This table collects calculated distance to the site's neighbours and change in volume per atom for 17 point defects in crystals that contain silicon. The calculations used r2SCAN and were carried out in VASP 6.6.1.

| crystal | crystal structure | defect | mean distance to neighbours (Å) | change in volume (%) |
|---|---|---|---|---|
| SiGe2SnO8 | C2/m | 12.5% Cl | 2.484 | 19.916 |
| TaSi5C6 | P3m1 | 16.7% P | 2.408 | 14.169 |
| MoSi | P2_13 | 12.5% Bi | 2.926 | 5.606 |
| SiGe4SnN8 | Pm | 6.25% S | 2.323 | 5.059 |
| LaCu2Si2 | I4/mmm | 25% Pd | 2.465 | 2.108 |
| Pd2Pt2Si3Ge | Pm | 25% Au | 2.757 | 1.723 |
| WSiC2 | P3m1 | 12.5% In | 2.175 | 1.708 |
| Si2GeN4 | spinel | O-doped, cell of 28 atoms | 1.928 | 1.634 |
| Si3Ge2 | C2/m | In-doped, cell of 30 atoms | 2.549 | 1.530 |
| TaWSi4 | C2/m | 25% Nb | 2.663 | 1.057 |
| Si5Sn | Imm2 | 4% Al | 2.440 | 0.868 |
| Si | diamond | Br-doped, cell of 54 atoms | 2.694 | 0.805 |
| NiSi | P2_13 | 6.25% Ga | 2.461 | 0.386 |
| Si4GeC3 | P-43m | Ga-doped, cell of 64 atoms | 2.146 | 0.360 |
| ZrTaSi2 | R-3m | Hf-doped, cell of 28 atoms | 2.663 | -0.226 |
| Si5GeC4 | Cm | 12.5% N | 1.937 | -0.903 |
| Si3Ge | Cmcm | 16.7% P | 2.371 | -1.550 |

In this set, the distance to the site's neighbours does not follow the change in volume per atom in any clear way. A close match in change in volume per atom (1.723 % for Pd2Pt2Si3Ge with 25% Au, 1.708 % for WSiC2 with 12.5% In) does not carry over to distance to the site's neighbours, which is 2.757 Å for Pd2Pt2Si3Ge with 25% Au and 2.175 Å for WSiC2 with 12.5% In.